The density of states near the Fermi level, degree of spin polarisation near the Fermi level and maximum atomic spin moment given here for 13 crystals of two elements were obtained by calculation, with r2SCAN as the method and VASP as the code. A prior relaxation with PBEsol provided the crystal structures on which these calculations are based. While the other values are calculated, the mean atomic mass is simply obtained from the chemical formula.

```
crystal             DOS within 0.2 eV of the Fermi level (states/eV per atom)  degree of spin polarisation (%)  mean atomic mass (u)  max. spin moment of an atom (μB)
CuRh (WC type)                                                            1.0                            47.23                 83.23                              0.58
CoCu3 (Pmmm)                                                              0.5                            43.67                 62.39                              1.88
MnPb (P2_13)                                                              0.6                            42.29                131.07                              3.80
MnN (NiAs type)                                                           0.5                            44.18                 34.47                              2.63
CoO (P4_2/mmc)                                                            0.9                            75.96                 37.47                              0.33
CoPt (R-3m)                                                               0.9                            62.31                127.01                              2.02
Co3Ni (Cu3Au type)                                                        0.8                            68.91                 58.87                              1.91
CoPd (CsCl type)                                                          0.8                            79.24                 82.68                              2.17
FeCo7 (P4/mmm)                                                            0.7                            64.03                 58.55                              2.81
MnPd (CsCl type)                                                          0.5                            46.82                 80.68                              4.10
NiPt (WC type)                                                            1.2                            70.28                126.89                              0.89
TiCo (P-3m1)                                                              1.1                            46.12                 53.40                              1.99
Co3Cu (P-6m2)                                                             0.9                            69.79                 60.09                              1.82
```

The crystals CoCu3 and Co3Ni have nearly the same maximum atomic spin moment (1.88 μB and 1.91 μB) but clearly different values of density of states near the Fermi level, 0.5 states/eV per atom and 0.8 states/eV per atom respectively. The two properties tend to move in opposite directions: where the maximum atomic spin moment is larger, the density of states near the Fermi level is usually lower. One exception is CoPd compared with CoCu3. Although the maximum atomic spin moment of CoPd is larger, at 2.17 μB against 1.88 μB, its density of states near the Fermi level of 0.8 states/eV per atom is higher than the 0.5 states/eV per atom of CoCu3. The 3 crystals that contain manganese have a mean density of states near the Fermi level of 0.5 states/eV per atom, while the remaining crystals average 0.9 states/eV per atom.